The table below lists the defect formation energy and maximum shift of a host atom of 10 point defects in crystals that contain gallium, all calculated with SevenNet-l3i5 in SevenNet.

```
crystal     crystal structure                                                                    defect  defect formation energy (eV)  max. shift of a host atom (Å)
AlGa2As3                 P3m1                         Al-on-Ga antisite (site 2 of 2), cell of 24 atoms                        −0.317                          0.010
InGaZnO4                  R3m                                         Li interstitial, cell of 29 atoms                        −0.242                          0.120
ScGa2InO6                  R3                                       Ga-on-In antisite, cell of 40 atoms                        −0.449                          0.157
Al5GaSb6                   Pm                                Al vacancy (site 4 of 5), cell of 23 atoms                         1.239                          0.261
AlGa2Sb2As                 Cm                                Ga vacancy (site 3 of 4), cell of 35 atoms                         1.398                          0.338
AlGaO3                     Cm                                Ga vacancy (6-fold site), cell of 29 atoms                         8.945                          0.464
Al3Ga4As7                 R3m                                As vacancy (site 6 of 7), cell of 55 atoms                         3.601                          0.669
GaAl3N4                  P3m1  N interstitial, +3% biaxial strain in the (0001) plane, cell of 33 atoms                         3.399                          0.727
LuGaO3                   C2/m                                         Ga interstitial, cell of 31 atoms                         2.849                          1.283
GaIn3As3P                Amm2                                         As interstitial, cell of 33 atoms                         1.994                          1.296
```

If we sort by maximum shift of a host atom, the As interstitial in GaIn3As3P comes out on top with 1.296 Å and the Al-on-Ga antisite in AlGa2As3 ends up last with 0.010 Å. There is a clear tendency here: where the defect formation energy is higher, the maximum shift of a host atom is usually larger too. Compare the Ga vacancy in AlGaO3 and the As interstitial in GaIn3As3P. The Ga vacancy in AlGaO3 has the higher defect formation energy, 8.945 eV against 1.994 eV. But its maximum shift of a host atom, 0.464 Å, is smaller than the 1.296 Å of the As interstitial in GaIn3As3P.